# Computed formation energy, Fermi velocity and density of states near the Fermi level across crystals of three elements

None of the values below were measured. The formation energy, Fermi velocity and density of states near the Fermi level of these 9 crystals of three elements were calculated with LDA in VASP 6.6.1.

| crystal | structure | formation energy (eV/atom) | mean Fermi velocity (×10⁵ m/s) | DOS within 0.2 eV of the Fermi level (states/eV per atom) |
|---|---|---|---|---|
| NbWB2 | Amm2 | -0.65 | 6.0 | 0.37 |
| InAgO | P4/mmm | -0.37 | 5.6 | 0.23 |
| Ru2PS | Pmm2 | -0.25 | 3.3 | 0.57 |
| ZrWSi2 | Pmmm | -0.22 | 5.4 | 0.55 |
| NiGeAs | half-Heusler | -0.18 | 6.2 | 0.58 |
| TiNbMo2 | F-43m | -0.10 | 5.5 | 1.00 |
| CuSbSe2 | P3m1 | 0.01 | 4.1 | 0.53 |
| NiRhRu2 | P3m1 | 0.05 | 3.5 | 1.14 |
| Lu2ScNb | Pmm2 | 0.17 | 2.4 | 1.17 |

Lu2ScNb tops the list for density of states near the Fermi level with 1.17 states/eV per atom, while InAgO comes last with 0.23 states/eV per atom. By and large, the higher the density of states near the Fermi level, the higher the formation energy. Not every pair fits. With a density of states near the Fermi level of 0.57 states/eV per atom, Ru2PS is ahead of CuSbSe2 at 0.53 states/eV per atom, but its formation energy of -0.25 eV/atom is lower than the 0.01 eV/atom of CuSbSe2.